# Calculated minimum optical phonon frequency, volume per atom, bulk modulus and Young's modulus for crystals of three elements

Below you find the minimum optical phonon frequency, volume per atom, bulk modulus and Young's modulus of 10 crystals of three elements. None of these values were measured. They were calculated with PET-MAD-S 1.6 in UPET.

```json
[
  {"crystal": "Ti3AlGe", "structure": "Pm-3m", "min. optical phonon at Γ (cm⁻¹)": -130.62, "volume per atom (Å³)": 20.24, "bulk modulus (GPa)": 93.21, "Young's modulus (GPa)": 78},
  {"crystal": "Cd5Se4S", "structure": "Immm", "min. optical phonon at Γ (cm⁻¹)": 32.12, "volume per atom (Å³)": 22.37, "bulk modulus (GPa)": 67.36, "Young's modulus (GPa)": 82},
  {"crystal": "ScIrAs", "structure": "P-62m", "min. optical phonon at Γ (cm⁻¹)": 46.43, "volume per atom (Å³)": 16.39, "bulk modulus (GPa)": 155.13, "Young's modulus (GPa)": 171},
  {"crystal": "ZnAlPd4", "structure": "Pmn2_1", "min. optical phonon at Γ (cm⁻¹)": 73.68, "volume per atom (Å³)": 14.31, "bulk modulus (GPa)": 151.24, "Young's modulus (GPa)": 150},
  {"crystal": "Na3VSe4", "structure": "I-43m", "min. optical phonon at Γ (cm⁻¹)": 75.71, "volume per atom (Å³)": 24.59, "bulk modulus (GPa)": 26.40, "Young's modulus (GPa)": 18},
  {"crystal": "TaNbBi2", "structure": "Imm2", "min. optical phonon at Γ (cm⁻¹)": 89.97, "volume per atom (Å³)": 22.93, "bulk modulus (GPa)": 122.11, "Young's modulus (GPa)": 165},
  {"crystal": "Zn2BeS3", "structure": "Imm2", "min. optical phonon at Γ (cm⁻¹)": 97.73, "volume per atom (Å³)": 17.73, "bulk modulus (GPa)": 80.73, "Young's modulus (GPa)": 112},
  {"crystal": "Al3SiB5", "structure": "Amm2", "min. optical phonon at Γ (cm⁻¹)": 134.29, "volume per atom (Å³)": 9.65, "bulk modulus (GPa)": 161.41, "Young's modulus (GPa)": 207},
  {"crystal": "TiNbAl6", "structure": "C2/m", "min. optical phonon at Γ (cm⁻¹)": 169.51, "volume per atom (Å³)": 15.67, "bulk modulus (GPa)": 109.81, "Young's modulus (GPa)": 216},
  {"crystal": "B5P2N3", "structure": "R3m", "min. optical phonon at Γ (cm⁻¹)": 182.49, "volume per atom (Å³)": 8.10, "bulk modulus (GPa)": 238.80, "Young's modulus (GPa)": 446}
]
```

There is a tendency in the table. Crystals with a higher minimum optical phonon frequency generally show a higher Young's modulus. It holds for most crystals, but not necessarily for all. Take Zn2BeS3 and ScIrAs as a counterexample. Their minimum optical phonon frequency values are 97.73 cm⁻¹ and 46.43 cm⁻¹. Their Young's modulus values are 112 GPa and 171 GPa. So Zn2BeS3 has the higher minimum optical phonon frequency, but its Young's modulus is lower. Na3VSe4 and Cd5Se4S give a further exception. Look first at the minimum optical phonon frequency. Na3VSe4 has 75.71 cm⁻¹, and Cd5Se4S has 32.12 cm⁻¹. Now look at the Young's modulus. Na3VSe4 has 18 GPa, and Cd5Se4S has 82 GPa. So the Young's modulus of Na3VSe4 is lower, even though its minimum optical phonon frequency is higher. The minimum optical phonon frequency is highest for B5P2N3. Its value is 182.49 cm⁻¹. The minimum optical phonon frequency is lowest for Ti3AlGe. Its value is -130.62 cm⁻¹.

Here is a simple rule for reading this table. Each negative frequency is really an imaginary one. Imaginary frequencies tell us that the structure is unstable in this form.